For 17 crystals of three elements I computed the volume per atom, formation energy and density with PET-OMAD-S in UPET 0.3.1. The table gives the results. Unlike the other columns, the mean atomic mass follows directly from the formula.

```
crystal    structure  volume per atom (Å³)  mean atomic mass (u)  formation energy (eV/atom)  density (g/cm³)
ZrSi5N8          I-4                10.557                    25                      -1.119             3.86
Li5AgTe3       P-62m                24.348                    58                      -0.656             3.98
ZnPbS2          R-3m                20.282                    84                      -0.518             6.89
TiTaSi2         Cmmm                14.977                    71                      -0.446             7.90
PdPtAs4       P2_1/c                17.932                   100                      -0.435             9.28
Ta4BC         P4/mcc                13.030                   124                      -0.396            15.86
Ta4BC         P4/nbm                13.011                   124                      -0.382            15.88
GeSnS2        P4/mmm                21.416                    64                      -0.335             4.95
Ti2CdSi         Imma                15.915                    59                      -0.323             6.16
RuMo3Si8        Cmmm                14.882                    51                      -0.246             5.71
Ga3In2As5        R3m                24.942                    81                      -0.240             5.42
Al2CuAu         P2/m                14.774                    79                      -0.225             8.84
Ga4Sb3As       P-43m                26.981                    90                      -0.157             5.53
Cu3Ag2Pt          Cm                13.855                   100                       0.043            12.01
ScHf2Nb         Pmm2                20.783                   124                       0.093             9.88
GeSn2N4       P2_1/m                15.159                    52                       0.101             5.73
SiH2S         P4/mmm                12.314                    16                       0.140             2.10
```

In this table I see no clear relation between the density and the formation energy. SiH2S has the highest formation energy in the table (0.140 eV/atom), and ZrSi5N8 has the lowest formation energy (-1.119 eV/atom).